# Table of density of states near the Fermi level and mean nearest-neighbour distance for films that contain cobalt

Below are calculated density of states near the Fermi level and mean nearest-neighbour distance for 8 films that contain cobalt. Method: PBEsol, program: VASP.

```
crystal         crystal structure                     film  DOS within 0.2 eV of the Fermi level (states/eV per atom)  mean nearest-neighbour distance (Å)
LiCoAs(001)                P4/nmm                    6.1 Å                                                        0.8                                 2.44
AlCo(110)                       –  10 Å, Al at the surface                                                        0.6                                 2.42
CoRuSi2(110)               P4/mmm                    8.1 Å                                                        0.4                                 2.36
AlFeCoNi(110)                   –   8 Å, Fe at the surface                                                        0.6                                 2.40
Al5Co(001)                      –  13 Å, Al at the surface                                                        0.5                                 2.57
CoAg2Sn(110)                F-43m                    6.7 Å                                                        1.0                                 2.69
MnCoNi2B2(110)               Fmm2                    5.4 Å                                                        0.7                                 2.01
Co6Ir(100)                   C2/m                    8.2 Å                                                        1.1                                 2.40
```

Sorting by mean nearest-neighbour distance tells little about density of states near the Fermi level. The two look unrelated in this set.